Sheets that contain tellurium: work function and density of states near the Fermi level

Below are the work function and density of states near the Fermi level of 6 sheets that contain tellurium. They were calculated, not measured. The method was PBEsol, and the program was GPAW. Each crystal structure was first relaxed with PBE+D3(BJ). The present values were calculated afterwards.

<table>
<tr><th>crystal</th><th>form</th><th>work function (eV)</th><th>DOS within 0.2 eV of the Fermi level (states/eV per atom)</th></tr>
<tr><td>ZrTeSe</td><td>single layer</td><td>5.0</td><td>0.27</td></tr>
<tr><td>SiTe2</td><td>turned 180°, Te over Te</td><td>4.8</td><td>0.45</td></tr>
<tr><td>HfTe3</td><td>2 layers</td><td>4.7</td><td>0.33</td></tr>
<tr><td>HfTeSe</td><td>5 layers</td><td>4.9</td><td>0.22</td></tr>
<tr><td>HfTe2</td><td>parallel, Te over a deeper Te</td><td>4.8</td><td>0.28</td></tr>
<tr><td>ZrHf2Te3Se3</td><td>2 layers</td><td>5.0</td><td>0.20</td></tr>
</table>

The table shows a tendency. A higher density of states near the Fermi level usually comes with a smaller work function. Compare ZrTeSe with HfTeSe. ZrTeSe has the higher density of states near the Fermi level of the two, 0.27 states/eV per atom against 0.22 states/eV per atom. Its work function is still larger, 5.0 eV against 4.9 eV. This pair is an exception.